## A comparison of mean nearest-neighbour distance and density in crystals of space group I4_1/amd

Listed below are the mean nearest-neighbour distance and density of 6 crystals of space group I4_1/amd, as obtained from calculations at the revPBE level with SIESTA. The column for mean atomic mass is derived from the chemical formulae rather than from the calculations.

| crystal | mean atomic mass (u) | mean nearest-neighbour distance (Å) | density (g/cm³) |
|---|---|---|---|
| PdPt | 151 | 2.80 | 16.05 |
| CuRhO2 | 50 | 2.11 | 7.44 |
| CrB | 31 | 1.98 | 6.19 |
| SiO2 | 20 | 1.78 | 3.70 |
| SrO2 | 40 | 2.16 | 3.26 |
| CaCrO4 | 26 | 1.80 | 2.93 |

The largest mean nearest-neighbour distance in the table belongs to PdPt, with 2.80 Å. At the other end of the range lies SiO2, with 1.78 Å. The data suggest a general tendency: where the mean nearest-neighbour distance is larger, the mean atomic mass is usually higher too. One departure from the trend concerns SrO2 and CuRhO2. With 2.16 Å against 2.11 Å, SrO2 has the larger mean nearest-neighbour distance, but its mean atomic mass (40 u) is lower than that of CuRhO2 (50 u).